**Elastic constant C11, lattice parameter a, longitudinal speed of sound and elastic constant C12 of crystals with the antifluorite structure from calculation**

Collected here are the elastic constant C11, lattice parameter a, longitudinal speed of sound and elastic constant C12 of 16 crystals with the antifluorite structure. None of the values is taken from experiment, since each was obtained in an LDA calculation with VASP 6.6.1.

| crystal | C11 (GPa) | a (Å) | longitudinal speed of sound (km/s) | C12 (GPa) |
|---|---|---|---|---|
| Cu2Se | 110.81 | 5.6648 | 3.87 | 109.3 |
| Zn2C | 333.12 | 5.0827 | 6.27 | 78.5 |
| Cd2C | 214.45 | 5.7310 | 4.49 | 60.8 |
| Cd2Si | 89.70 | 6.3052 | 3.71 | 59.2 |
| Cd2Ge | 74.75 | 6.4144 | 3.22 | 58.0 |
| Mg2Sn | 81.34 | 6.6677 | 4.83 | 30.1 |
| Mg2Si | 122.62 | 6.2686 | 7.70 | 27.8 |
| Li2S | 92.35 | 5.5723 | 7.33 | 23.3 |
| Be2C | 600.70 | 4.2792 | 14.63 | 23.1 |
| Li2Se | 73.67 | 5.8580 | 5.03 | 21.2 |
| Na2Se | 50.39 | 6.6415 | 4.25 | 17.8 |
| K2S | 39.81 | 7.2004 | 4.40 | 15.6 |
| K2Te | 26.81 | 7.9401 | 3.12 | 11.8 |
| Rb2Te | 23.31 | 8.2777 | 2.56 | 11.0 |
| Cs2Te | 19.47 | 8.6370 | 2.15 | 10.4 |
| Mg2C | 301.93 | 5.3668 | 9.25 | 4.0 |

- The calculated longitudinal speed of sound reaches its largest value for Be2C, namely 14.63 km/s, and its smallest for Cs2Te, namely 2.15 km/s.
- The lattice parameter a and the longitudinal speed of sound broadly move in opposite directions, so that crystals whose lattice parameter a is larger usually have a lower longitudinal speed of sound.
- One pair that departs from this trend is Mg2Sn and Cu2Se. Although the lattice parameter a of Mg2Sn is larger (6.6677 Å compared with 5.6648 Å), its longitudinal speed of sound of 4.83 km/s is higher than the 3.87 km/s found for Cu2Se.